Bulk modulus and Poisson's ratio for crystals of space group C2/m

Below are bulk modulus and Poisson's ratio of 11 crystals of space group C2/m. All values were calculated with PET-OMat-S in UPET.

| crystal | bulk modulus (GPa) | Poisson's ratio |
|---|---|---|
| Au2As3 | 62.17 | 0.37 |
| Cu3Ir | 181.78 | 0.36 |
| CoCu2 | 156.46 | 0.32 |
| Al5Cu3Ag2 | 95.48 | 0.32 |
| Cd5PbS6 | 61.16 | 0.29 |
| Pb7TeSe6 | 42.84 | 0.28 |
| K2BiSbS4 | 38.55 | 0.25 |
| V2NiSnO8 | 77.13 | 0.25 |
| Sc4AlInN6 | 192.24 | 0.24 |
| Si5Sn | 75.23 | 0.23 |
| Si4C | 110.54 | 0.23 |

In this table the bulk modulus and the Poisson's ratio show no clear relation. Mean Poisson's ratio: 0.33 for the 3 crystals that contain copper, 0.27 for the rest. Au2As3 and Cd5PbS6 match in bulk modulus (62.17 GPa against 61.16 GPa) but not in Poisson's ratio (0.37 against 0.29).